Calculations with MACE-MPA-0 in MACE 0.3.16 gave the shear modulus, maximum zone-centre phonon frequency without LO shift, elastic constant C12 and Debye temperature listed here for 9 crystals of space group F-43m.

```json
[
  {"crystal": "TaVRuW", "shear modulus (GPa)": 95, "max. phonon at Γ, no LO shift (cm⁻¹)": 250.9, "C12 (GPa)": 222.61, "elastic Debye temperature (K)": 351},
  {"crystal": "MgZnAl4Te8", "shear modulus (GPa)": 17, "max. phonon at Γ, no LO shift (cm⁻¹)": 295.3, "C12 (GPa)": 41.96, "elastic Debye temperature (K)": 203},
  {"crystal": "MnAlCoSi", "shear modulus (GPa)": 96, "max. phonon at Γ, no LO shift (cm⁻¹)": 331.0, "C12 (GPa)": 136.78, "elastic Debye temperature (K)": 580},
  {"crystal": "TiAlCo4", "shear modulus (GPa)": 72, "max. phonon at Γ, no LO shift (cm⁻¹)": 378.3, "C12 (GPa)": 155.56, "elastic Debye temperature (K)": 463},
  {"crystal": "MgZnAl4S8", "shear modulus (GPa)": 40, "max. phonon at Γ, no LO shift (cm⁻¹)": 412.1, "C12 (GPa)": 74.57, "elastic Debye temperature (K)": 470},
  {"crystal": "Al4FeHgS8", "shear modulus (GPa)": 33, "max. phonon at Γ, no LO shift (cm⁻¹)": 418.7, "C12 (GPa)": 72.56, "elastic Debye temperature (K)": 366},
  {"crystal": "KSrNbSbO6", "shear modulus (GPa)": 62, "max. phonon at Γ, no LO shift (cm⁻¹)": 577.9, "C12 (GPa)": 34.60, "elastic Debye temperature (K)": 474},
  {"crystal": "Mg4TiSnO8", "shear modulus (GPa)": 70, "max. phonon at Γ, no LO shift (cm⁻¹)": 707.9, "C12 (GPa)": 110.10, "elastic Debye temperature (K)": 611},
  {"crystal": "BaSrZrTiO6", "shear modulus (GPa)": 76, "max. phonon at Γ, no LO shift (cm⁻¹)": 773.0, "C12 (GPa)": 94.09, "elastic Debye temperature (K)": 515}
]
```

Across the table, the Debye temperature tends to be higher in crystals whose maximum zone-centre phonon frequency without LO shift is higher. Al4FeHgS8 departs from this pattern relative to MnAlCoSi. Its maximum zone-centre phonon frequency without LO shift is higher, 418.7 cm⁻¹ against 331.0 cm⁻¹, while its Debye temperature is lower, 366 K against 580 K.